## Calculated distance to the site's neighbours and change in volume per atom of point defects in crystals that contain tin

We report here the distance to the site's neighbours and change in volume per atom of 8 point defects in crystals that contain tin, as calculated at the PET-OMAD-S level in UPET.

| crystal | crystal structure | defect | mean distance to neighbours (Å) | change in volume (%) |
|---|---|---|---|---|
| AlCuSn2O6 | R3 | Ga-doped, cell of 40 atoms | 2.01 | 0.93 |
| Ge11Sn | P3m1 | P-doped, cell of 48 atoms | 2.45 | -0.15 |
| Sn2TeS | R-3m | Se-doped, cell of 28 atoms | 2.97 | 0.72 |
| AuSn | NiAs type | 12.5% Al | 2.70 | -2.48 |
| Ge3Sn | P-6m2 | 12.5% In | 2.62 | -0.19 |
| CuAg2Pd3Sn2 | Pmm2 | 12.5% As | 2.80 | -0.64 |
| Cu3Sn | P6_3/mmc | Bi-doped, cell of 24 atoms | 2.82 | 2.11 |
| SiGe2Sn | P3m1 | Al-doped, cell of 36 atoms | 2.45 | -1.07 |

The largest change in volume per atom in the table is that of Bi-doped Cu3Sn (2.11 %), and the smallest is that of AuSn with 12.5% Al (-2.48 %). No clear relationship between the distance to the site's neighbours and the change in volume per atom is apparent in this table.